For 9 crystals that contain hafnium, the volume per atom, band gap, formation energy and density of states near the Fermi level were calculated at the r2SCAN+D3(BJ)-ATM level in the unnamed plane-wave code. The results are tabulated below.

| crystal | structure | volume per atom (Å³) | band gap (eV) | formation energy (eV/atom) | DOS within 0.2 eV of the Fermi level (states/eV per atom) |
|---|---|---|---|---|---|
| Sr2HfNbO6 | P4/mmm | 13.495 | 0.0 | -3.3672 | 0.23 |
| HfN | rock salt | 11.523 | 0.0 | -1.9335 | 0.30 |
| HfTiN2 | Pmmn | 10.521 | 0.0 | -1.8692 | 0.32 |
| Hf4C3O | R-3m | 12.321 | 0.0 | -1.5642 | 0.27 |
| HfTaSeS3 | P3m1 | 21.707 | 0.0 | -1.4646 | 0.36 |
| HfTiCN | P3m1 | 11.299 | 0.0 | -0.9282 | 0.47 |
| HfTaNbC3 | I4mm | 11.498 | 0.0 | -0.8754 | 0.30 |
| HfWCN | P3m1 | 11.116 | 0.0 | -0.7172 | 0.37 |
| HfTi2Ta2Si5 | R3m | 16.957 | 0.0 | -0.3422 | 0.51 |

Crystals with a higher formation energy generally had a higher density of states near the Fermi level as well. The trend did not hold for HfTaNbC3 compared with HfTaSeS3. Although HfTaNbC3 had the higher formation energy (-0.8754 eV/atom versus -1.4646 eV/atom), its density of states near the Fermi level (0.30 states/eV per atom) was lower than that of HfTaSeS3 (0.36 states/eV per atom).